## Crystals that contain oxygen: band gap, formation energy and volume per atom

This memo covers 10 crystals that contain oxygen. Their band gap, formation energy and volume per atom were calculated with Quantum ESPRESSO using AM05, and the results are tabulated below.

| crystal | structure | band gap (eV) | formation energy (eV/atom) | volume per atom (Å³) |
|---|---|---|---|---|
| BaAg2O2 | P-3m1 | 0.0 | −0.8889 | 16.85 |
| Al2CO | R-3m | 0.6 | −1.1991 | 10.00 |
| Li8SO3 | Pm-3m | 3.3 | −1.5528 | 9.88 |
| TiSnO4 | F-43m | 3.9 | −2.1266 | 26.65 |
| Sr2VReO6 | Fm-3m | 0.0 | −2.4017 | 11.69 |
| NaNbO3 | P4mm | 1.7 | −2.4523 | 12.49 |
| Na2TaNbO6 | P4/mmm | 1.9 | −2.5172 | 12.36 |
| LaNbO4 | P-4m2 | 1.4 | −2.7763 | 12.45 |
| Sc2SeO2 | I4/mmm | 1.1 | −2.8798 | 14.51 |
| BaTiO3 | P4mm | 1.8 | −3.0985 | 12.90 |

In this table there is no clear relationship between volume per atom and formation energy. Of the crystals listed, TiSnO4 has the largest volume per atom (26.65 Å³) and Li8SO3 the smallest (9.88 Å³). Measured band gaps are usually larger than those obtained with AM05.